### Calculated maximum atomic spin moment and gap between filled and empty levels across point defects in crystals that contain silicon

Below are 9 point defects in crystals that contain silicon. For each one the table gives the maximum atomic spin moment and gap between filled and empty levels, as calculated with PBE in GPAW 26.7.0.

```
crystal    crystal structure                                                              defect  max. spin moment of an atom (μB)  gap between filled and empty levels (eV)
Si3N4                  I-43d                                           B-doped, cell of 28 atoms                              0.04                                     0.000
SiGeS4                   I-4                                          Ga-doped, cell of 30 atoms                              0.08                                     0.000
SiS2                       –                                   Ga-doped, sheet, cell of 24 atoms                              0.13                                     0.000
Si2GeN4                   Cc                                          Sb-doped, cell of 28 atoms                              0.15                                     0.000
SiC                      R3m  C vacancy, −1% biaxial strain in the (111) plane, cell of 53 atoms                              0.17                                     0.000
Mg2SiGeN4                 Pc                                           C-doped, cell of 32 atoms                              0.21                                     0.543
ZrSi2N4                   Pm                                                             6.25% O                              0.22                                     0.529
Si4GeSnN8                 Pm                                           C-doped, cell of 28 atoms                              0.23                                     0.753
Ca3SiO5                  R3m                                          Na-doped, cell of 27 atoms                              0.30                                     0.639
```

The largest maximum atomic spin moment in the table belongs to Na-doped Ca3SiO5 (0.30 μB). The smallest maximum atomic spin moment belongs to B-doped Si3N4 (0.04 μB). A larger maximum atomic spin moment mostly comes with a larger gap between filled and empty levels in this table, though not in every case. Counterexample: ZrSi2N4 with 6.25% O, maximum atomic spin moment 0.22 μB, gap between filled and empty levels 0.529 eV, against C-doped Mg2SiGeN4, maximum atomic spin moment 0.21 μB, gap between filled and empty levels 0.543 eV. The maximum atomic spin moment is larger for ZrSi2N4 with 6.25% O, the gap between filled and empty levels smaller.